# Computed values for crystals that contain tantalum: effective hole mass and band gap

Each row of the table is one of 11 crystals that contain tantalum. The effective hole mass and band gap are given for each. The calculations used LDA and were run in GPAW 26.7.0. All structures had already been relaxed with PBEsol. The calculations here used those structures.

\begin{tabular}{lrrr}
\hline
crystal & structure & hole mass (mₑ) & band gap (eV) \\
\hline
YTaSiGeO8 & I-4m2 & 2.45 & 3.412 \\
YTaSi2O8 & I-4m2 & 2.38 & 3.383 \\
YTaO4 & Cmmm & 2.28 & 2.631 \\
Li2TaNbO6 & R3 & 2.13 & 3.445 \\
ScTaO4 & Cmmm & 2.08 & 2.483 \\
TaSbO5 & Pmmm & 1.43 & 0.557 \\
Ba2TaAlO6 & P4/mmm & 1.36 & 0.798 \\
Ta2SbAsO8 & P1 & 1.12 & 2.327 \\
CaTa2SnO7 & Imma & 0.90 & 1.008 \\
Ba2TaBiS6 & Fm-3m & 0.56 & 0.882 \\
TaNbN2 & Imm2 & 0.16 & 0.390 \\
\hline
\end{tabular}

There is a trend here. As the band gap goes up, the effective hole mass tends to go up too. Expect some exceptions. The trend does not hold for every pair. Compare CaTa2SnO7 with TaSbO5. The band gap of CaTa2SnO7 is 1.008 eV, that of TaSbO5 is 0.557 eV. But the effective hole mass of CaTa2SnO7 is smaller, at 0.90 mₑ against 1.43 mₑ. Compare two groups. Group one: the 3 crystals that contain yttrium, with a mean effective hole mass of 2.37 mₑ. Group two: the rest, with 1.22 mₑ.

Calculations of this kind do not tell us whether all of these crystals can be made. Some exist only on paper.